# Results for crystals of space group P3m1: minimum direct gap and density

Below are the calculated minimum direct gap and density of 15 crystals of space group P3m1. The calculations used PBEsol as implemented in Quantum ESPRESSO.

```
crystal	minimum direct gap (eV)	density (g/cm³)
Ba3SrTaNbO9	3.251	6.612
SiC5	3.063	3.402
YAgTe2	1.513	6.154
Mg3TeSeS	1.348	3.186
Zn6Cd2SeS7	1.263	4.585
Al3InAs2P2	0.925	3.709
BaGaSiH	0.891	4.912
Ga7InP8	0.841	4.269
Zn3CdSe2S2	0.731	5.000
ScAlIn4N6	0.671	5.930
ZnCd2Se3	0.541	5.566
ZnBeHgTe3	0.474	6.484
SiSn	0.444	4.548
AlIn3As3P	0.209	4.993
BaGaGeH	0.190	5.666
```

Among these crystals, Ba3SrTaNbO9 has the highest density, 6.612 g/cm³, and Mg3TeSeS has the lowest, 3.186 g/cm³. Within this set, there is no evident tendency linking minimum direct gap with density.